Below are band gap, density and mean nearest-neighbour distance of 16 crystals that contain magnesium. We calculated them with Quantum ESPRESSO at the PBEsol level. The column for mean atomic mass comes from the formula alone.

```
crystal         structure  band gap (eV)  density (g/cm³)  mean nearest-neighbour distance (Å)  mean atomic mass (u)
MgSO4                 I-4           5.69              1.9                                 1.56                  20.1
Mg2SiO4              Pbam           4.57              3.8                                 1.87                  20.1
SrMgZrHfO6           Pmm2           2.85              5.6                                 2.08                  47.8
SrMgTi2O6            I4mm           2.53              4.1                                 1.93                  30.4
LiMgAs       half-Heusler           1.25              3.0                                 2.67                  35.4
BaMg2N2             P-3m1           0.94              4.5                                 2.33                  42.8
MgZnSi2N4            P3m1           0.81              3.9                                 1.78                  25.2
MgBe                 Pmma           0.00              1.9                                 2.53                  16.7
Mg3In          Cu3Au type           0.00              3.5                                 3.15                  46.9
Mg2MoIN2            P-6m2           0.00              5.4                                 2.32                  49.9
MgHg4Te3Se2         I-4m2           0.00              7.2                                 2.72                 136.7
Na2MgPb          P6_3/mmc           0.00              4.1                                 3.13                  69.4
Mg2MnB6              C2/m           0.00              3.6                                 1.94                  18.7
Y2MgNiAg             Cmmm           0.00              5.7                                 2.79                  73.7
MgGa6Co6           P6/mmm           0.00              8.0                                 2.46                  61.2
MgTlGe             P6_3mc           0.00              6.8                                 2.81                 100.4
```

Where the band gap is larger, the mean nearest-neighbour distance is usually smaller. LiMgAs and Mg2MnB6 go against this tendency. LiMgAs has the larger band gap (1.25 eV against 0.00 eV), but its mean nearest-neighbour distance is larger (2.67 Å against 1.94 Å).

Likewise, SrMgZrHfO6 and MgZnSi2N4 do not follow the tendency. The band gap is larger for SrMgZrHfO6 (2.85 eV) than for MgZnSi2N4 (0.81 eV). The mean nearest-neighbour distance of SrMgZrHfO6 is nonetheless larger (2.08 Å vs. 1.78 Å). Of all entries, Mg3In has the largest mean nearest-neighbour distance, 3.15 Å. MgSO4 has the smallest one, 1.56 Å.